# A comparison of net spin moment per atom and density in crystals of space group P4/mmm

Listed below are the net spin moment per atom and density of 13 crystals of space group P4/mmm, as obtained from calculations at the PBE level with VASP.

| crystal | net moment per atom (μB) | density (g/cm³) |
|---|---|---|
| FeCu2PdN | 0.548 | 8.579 |
| MgMnNi4Sn2 | 0.494 | 7.998 |
| Sr2TiMnO6 | 0.301 | 5.275 |
| LaYCr2O6 | 0.600 | 6.180 |
| Ba2TaFeO6 | 0.428 | 7.258 |
| Ca2NbMnO6 | 0.359 | 4.424 |
| TiMnZn2O6 | 0.307 | 5.056 |
| FeCu3 | 0.662 | 8.553 |
| CsNdTi2O6 | 0.300 | 6.147 |
| TaNbCo2 | 0.867 | 11.139 |
| LiLaRu2O6 | 0.128 | 6.102 |
| CdFeCo2 | 1.340 | 8.900 |
| Ba2MnNiO6 | 0.406 | 6.428 |

CdFeCo2 shows the largest net spin moment per atom in the set, 1.340 μB, while the smallest net spin moment per atom, 0.128 μB, is found for LiLaRu2O6. The data suggest a general tendency: where the density is higher, the net spin moment per atom is usually larger too. CsNdTi2O6 and Ca2NbMnO6 go against this tendency. CsNdTi2O6 has the higher density of the two (6.147 g/cm³ against 4.424 g/cm³). Yet its net spin moment per atom is smaller: 0.300 μB against 0.359 μB. The mean net spin moment per atom is 0.354 μB for the 8 entries that contain oxygen and 0.782 μB for all other entries.